Below are 16 crystals of space group I4mm. Their longitudinal speed of sound, transverse speed of sound and maximum zone-centre phonon frequency without LO shift were computed at the PET-MAD-S 1.6 level with UPET.

| crystal | longitudinal speed of sound (km/s) | transverse speed of sound (km/s) | max. phonon at Γ, no LO shift (cm⁻¹) |
|---|---|---|---|
| TiTaNbC3 | 7.214 | 4.349 | 655 |
| HfNbVN3 | 6.578 | 3.532 | 641 |
| LuScInN3 | 6.477 | 3.938 | 585 |
| HfTiNbN3 | 6.614 | 3.715 | 584 |
| HfTaNbN3 | 5.792 | 3.162 | 569 |
| LaScInN3 | 5.901 | 3.245 | 569 |
| ZrHfNbN3 | 6.260 | 3.454 | 555 |
| TiW2Si5Ge | 6.517 | 4.096 | 423 |
| WSiGe | 5.933 | 3.700 | 361 |
| VSiGe | 7.198 | 4.504 | 332 |
| LaAl3Pt | 4.391 | 2.360 | 316 |
| BaCu2AsP | 4.109 | 2.186 | 272 |
| SrPd2AsP | 4.355 | 2.337 | 269 |
| Ta2W2Mo | 4.201 | 2.171 | 213 |
| SrPd2GeAs | 4.080 | 2.103 | 194 |
| ZrHfCu | 4.107 | 2.177 | 186 |

Look at the column for the maximum zone-centre phonon frequency without LO shift. Its largest entry, 655 cm⁻¹, is that of TiTaNbC3. Its smallest entry, 186 cm⁻¹, is that of ZrHfCu. A tendency appears when we sort by the maximum zone-centre phonon frequency without LO shift. As the maximum zone-centre phonon frequency without LO shift becomes higher, the longitudinal speed of sound mostly becomes higher.

An example against the trend is HfTaNbN3 compared with VSiGe. With 569 cm⁻¹ against 332 cm⁻¹, HfTaNbN3 has the higher maximum zone-centre phonon frequency without LO shift. Its longitudinal speed of sound, however, is lower: 5.792 km/s against 7.198 km/s. The mean maximum zone-centre phonon frequency without LO shift depends on the group. It is 601 cm⁻¹ for the 5 crystals that contain niobium. It is 338 cm⁻¹ for those that do not.